We calculate the formation energy and volume per atom of 16 crystals of space group Amm2. We use PET-OMat-S and run the calculations in UPET. The table below shows the results. No calculation gives the mean atomic mass. We take it from the formula.

| crystal | formation energy (eV/atom) | mean atomic mass (u) | volume per atom (Å³) |
|---|---|---|---|
| Fe3Co5B4 | -0.279 | 42.12 | 8.8 |
| TiVB2 | -0.837 | 30.11 | 9.8 |
| Co7Cu3 | 0.092 | 60.32 | 11.1 |
| ZrTaNbN3 | -1.319 | 67.85 | 11.2 |
| HfNb3CN3 | -1.091 | 63.91 | 11.4 |
| Co5RuW2 | -0.074 | 95.43 | 12.1 |
| Ta2Cu5Rh | 0.023 | 97.82 | 13.8 |
| Al3Pt3BC | 0.179 | 86.13 | 15.0 |
| TaNb4W8Mo | -0.055 | 151.37 | 16.8 |
| Ta3Nb4W2Mo | -0.042 | 137.81 | 17.5 |
| Si3Ge2PbC2 | 0.504 | 57.59 | 17.9 |
| La2CoPdSi4 | -0.697 | 69.44 | 19.0 |
| Al2Ga2AsP3 | -0.487 | 45.16 | 21.5 |
| Mg14ZnGa | -0.019 | 29.71 | 21.7 |
| ZrTiPb2S6 | -0.937 | 74.59 | 25.2 |
| Ga4Sb3P | -0.161 | 84.39 | 27.6 |

We find no clear link between the mean atomic mass and the volume per atom in these crystals. The 3 crystals that contain gallium have a mean volume per atom of 23.6 Å³. The others have a mean of 14.6 Å³.